**Effective hole mass, estimated Vickers hardness and Poisson's ratio of crystals of space group Pm that contain nitrogen**

Calculations with PBEsol in the unnamed code provide the effective hole mass, estimated Vickers hardness and Poisson's ratio of 8 crystals of space group Pm that contain nitrogen, which are given in the table below.

\begin{tabular}{lrrr}
\hline
crystal & hole mass (mₑ) & estimated Vickers hardness (GPa) & Poisson's ratio \\
\hline
AlIn3N4 & 0.170 & 9.8 & 0.310 \\
Ga7BN8 & 0.516 & 18.1 & 0.254 \\
Ga3AlN4 & 0.573 & 16.5 & 0.260 \\
Al5B3N8 & 0.925 & 20.1 & 0.265 \\
Al2GaB5N8 & 1.075 & 26.3 & 0.239 \\
Si4GeSnN8 & 1.191 & 12.4 & 0.319 \\
Si5SnN8 & 1.263 & 13.3 & 0.293 \\
Si2Ge3SnN8 & 1.399 & 10.6 & 0.330 \\
\hline
\end{tabular}

The highest Poisson's ratio is found for Si2Ge3SnN8 and the lowest for Al2GaB5N8. In general, a higher Poisson's ratio goes together with a lower estimated Vickers hardness. Al5B3N8 and Ga7BN8 form an exception: with Poisson's ratio values of 0.265 and 0.254, the estimated Vickers hardness of Al5B3N8 (20.1 GPa) is higher than that of Ga7BN8 (18.1 GPa).